Each of the 15 nitrogen-doped crystals in this table comes with its substitution energy, maximum atomic spin moment and gap between filled and empty levels, as calculated with PBEsol in Quantum ESPRESSO 7.5.

\begin{tabular}{lrrrrr}
\hline
crystal & crystal structure & defect & substitution energy (eV) & max. spin moment of an atom (μB) & gap between filled and empty levels (eV) \\
\hline
LaSc2RuO6 & R3 & N-doped, cell of 40 atoms & 3.209 & 0.83 & 0.00 \\
In2PO5 & P-1 & N-doped, cell of 32 atoms & 4.336 & 0.05 & 0.35 \\
MgZnCdO3 & P3m1 & N-doped, cell of 24 atoms & 4.339 & 0.39 & 0.00 \\
SiO2 & P4\_2/mnm & N-doped, cell of 24 atoms & 4.596 & 0.53 & 0.59 \\
ZnIn4CdO8 & F-43m & N-doped, cell of 28 atoms & 4.676 & 0.46 & 0.00 \\
Nb4Ag2O11 & R3c & N-doped, cell of 34 atoms & 4.702 & 0.27 & 0.20 \\
WMoO6 & P4mm & N-doped, cell of 32 atoms & 4.762 & 0.37 & 0.00 \\
Si2SnO6 & C2 & N-doped, cell of 36 atoms & 5.095 & 0.49 & 0.58 \\
BaTiO3 & Pmm2 & N-doped, +0.8\% biaxial strain in the (100) plane, cell of 40 atoms & 5.105 & 0.52 & 0.30 \\
TiO2 & Pnma & N-doped, cell of 24 atoms & 5.263 & 0.54 & 0.47 \\
BaZrO3 & I4/mcm & N-doped, cell of 30 atoms & 5.455 & 0.60 & 0.00 \\
Sr2ZrTiO6 & I4/m & N-doped, cell of 40 atoms & 5.461 & 0.45 & 0.00 \\
Mg3ZnO4 & Pmm2 & N-doped, cell of 32 atoms & 5.513 & 0.36 & 0.00 \\
HfO2 & P2\_1/c & N-doped, cell of 24 atoms & 5.517 & 0.50 & 0.33 \\
MgZn3O4 & Cm & N-doped, −2.4\% biaxial strain in the (11-20) plane, cell of 32 atoms & 5.640 & 0.47 & 0.12 \\
\hline
\end{tabular}

On average, the gap between filled and empty levels is 0.03 eV for the 4 crystals that contain zinc and 0.26 eV for the others. There is no clear trend linking gap between filled and empty levels and maximum atomic spin moment among these crystals. These are neutral defects, and any atom added or removed is exchanged with its pure element.